The table below lists the band gap, volume per atom and effective hole mass of 15 crystals that contain lithium, calculated with r2SCAN in the unnamed plane-wave code. Unlike the other columns, the mean atomic mass followed directly from the formula.

```
crystal               band gap (eV)  mean atomic mass (u)  volume per atom (Å³)  hole mass (mₑ)
LiSbS2 (P2_1/m)                0.49                  48.2                  22.0            0.15
Li4CuAg3S4 (I-42m)             0.53                  45.3                  17.1            0.29
Li2YSbTe3Se (Pm)               1.13                  85.8                  27.8            0.32
Li2YSbTeSe3 (Pm)               1.26                  73.6                  24.9            0.34
LiInSeS (I2_12_12_1)           2.40                  58.2                  24.5            0.54
LiMg2InS4 (I-42m)              3.29                  37.3                  22.8            0.69
BaLiScTeO6 (F-43m)             1.83                  41.3                  12.0            0.98
LiCdAgSiS4 (I-4)               2.16                  47.9                  21.3            1.14
LiTl2SbI6 (Fm-3m)              1.99                 129.9                  40.8            1.19
Li3PSe2S2 (Fmm2)               2.20                  34.2                  21.1            1.32
NaLiS2 (P3m1)                  1.52                  23.5                  19.4            1.52
LiAlO2 (R-3m)                  7.47                  16.5                   8.0            1.74
NaLiO2 (P3m1)                  2.55                  15.5                  10.3            2.49
LiReO4 (Fd-3m)                 4.58                  42.9                  13.6            2.61
NaLi3Cu4O4 (Imm2)              1.57                  30.2                  12.4            4.38
```

Crystals with a higher mean atomic mass mostly had a smaller effective hole mass, though not in every case. The trend did not hold for LiTl2SbI6 and Li4CuAg3S4: LiTl2SbI6 had the higher mean atomic mass (129.9 u, against 45.3 u for Li4CuAg3S4), but its effective hole mass, 1.19 mₑ, was larger than that of Li4CuAg3S4, 0.29 mₑ. The largest effective hole mass in the table was found for NaLi3Cu4O4, at 4.38 mₑ. The smallest effective hole mass was that of LiSbS2, at 0.15 mₑ. The 3 crystals that contain sodium had a mean effective hole mass of 2.80 mₑ, the others one of 0.94 mₑ.